Here are the longitudinal speed of sound, shear modulus and density I got for 9 crystals of space group P4/mmm. All values were calculated in the chgnet package with CHGNet 0.3.0.

```
crystal,longitudinal speed of sound (km/s),shear modulus (GPa),density (g/cm³)
NbPbNO2,5.5,59.1,8.30
La2TiNiO6,6.0,52.6,6.54
BaSnSO2,5.2,36.8,5.73
KZr2BiO6,6.1,55.3,6.03
Ba2BiSbO6,5.0,35.3,6.99
NiSi,5.9,41.5,6.47
Sr2ZrMnO6,6.5,64.6,5.20
Sr2TiMnO6,6.7,73.0,5.19
Sr2HfMnO6,5.9,69.6,6.42
```

Sr2TiMnO6 had the highest shear modulus in the table (73.0 GPa), and Ba2BiSbO6 had the lowest shear modulus (35.3 GPa). Crystals with a higher longitudinal speed of sound mostly had a higher shear modulus as well. One exception was KZr2BiO6: its longitudinal speed of sound was higher than that of Sr2HfMnO6 (6.1 km/s against 5.9 km/s), yet its shear modulus was lower (55.3 GPa against 69.6 GPa). The comparison of La2TiNiO6 with NbPbNO2 was one more case that did not follow the trend. The longitudinal speed of sound was higher for La2TiNiO6, at 6.0 km/s compared with 5.5 km/s for NbPbNO2, yet the shear modulus of La2TiNiO6 was lower, at 52.6 GPa compared with 59.1 GPa. With only one element replaced by the next one down its group, the shear modulus showed no steady trend (Sr2TiMnO6 73.0 GPa, Sr2ZrMnO6 64.6 GPa, Sr2HfMnO6 69.6 GPa).